**Results for crystals that contain aluminium: minimum direct gaps**

Below are calculated values for 14 crystals that contain aluminium. The table gives the minimum direct gaps, computed with TASK in GPAW. These calculations start from structures relaxed with a different method, PBEsol. The mean atomic mass is not a result of the calculations. It follows from the formula.

| crystal | structure | minimum direct gap (eV) | mean atomic mass (u) |
|---|---|---|---|
| AlIn2Sb3 | P3m1 | 1.1 | 103.65 |
| InAlSb2 | P3m1 | 1.3 | 96.33 |
| GaAlSb2 | P-4m2 | 1.4 | 85.06 |
| AlIn2As3 | P3m1 | 1.4 | 80.23 |
| InAlN2 | P3m1 | 1.9 | 42.45 |
| YScAlN3 | Imm2 | 2.0 | 33.81 |
| AlGa2N3 | Cc | 3.8 | 34.74 |
| AlInO3 | R3c | 4.0 | 37.96 |
| GaAlN2 | P-4m2 | 4.2 | 31.18 |
| Al2CdS4 | I-4 | 4.6 | 42.09 |
| AlH3 | R-3c | 4.8 | 7.50 |
| AlCl3 | R-3c | 5.5 | 33.33 |
| AlN | zinc blende | 5.7 | 20.49 |
| Al2O3 | R3m | 6.4 | 20.39 |

Of all crystals in the table, Al2O3 has the largest minimum direct gap and AlIn2Sb3 the smallest. The mean atomic mass and the minimum direct gap tend to move in opposite directions. A higher mean atomic mass usually comes with a smaller minimum direct gap. Al2CdS4 and YScAlN3 go against this. Al2CdS4 has a higher mean atomic mass (42.09 u against 33.81 u), yet its minimum direct gap is larger (4.6 eV against 2.0 eV). AlN and AlH3 form one more exception. The mean atomic mass is higher for AlN (20.49 u) than for AlH3 (7.50 u). The minimum direct gap, however, is larger for AlN. It is 5.7 eV, compared with 4.8 eV for AlH3.